SevenNet-l3i5 calculations performed in SevenNet provide the mean nearest-neighbour distance and Poisson's ratio of the 10 crystals of space group P3m1 collected here. The mean atomic mass is included for reference. It is derived from the formula rather than from the calculations.

\begin{tabular}{lrrr}
\hline
crystal & mean nearest-neighbour distance (Å) & mean atomic mass (u) & Poisson's ratio \\
\hline
CsRbGeF6 & 2.1159 & 45 & 0.258 \\
AlGa3In2N6 & 1.9813 & 46 & 0.298 \\
Si5GeSnC5 & 1.9548 & 33 & 0.299 \\
Al2Ga4P3N3 & 2.1015 & 39 & 0.315 \\
ZrHfAlN3 & 2.1547 & 56 & 0.325 \\
GaInAsN & 2.1638 & 68 & 0.336 \\
Mg4Hg2TeSe5 & 2.6525 & 85 & 0.344 \\
SiGe2Sn3 & 2.6086 & 88 & 0.364 \\
TiSiC2 & 1.9389 & 25 & 0.364 \\
CoCuRhIr & 2.5569 & 104 & 0.372 \\
\hline
\end{tabular}

A larger mean nearest-neighbour distance is, for most entries, accompanied by a higher mean atomic mass. This does not apply to every pair. Mg4Hg2TeSe5 has a larger mean nearest-neighbour distance than CoCuRhIr (2.6525 Å and 2.5569 Å) and nevertheless a lower mean atomic mass (85 u and 104 u). Among these crystals, Mg4Hg2TeSe5 has the largest mean nearest-neighbour distance (2.6525 Å) and TiSiC2 the smallest mean nearest-neighbour distance (1.9389 Å).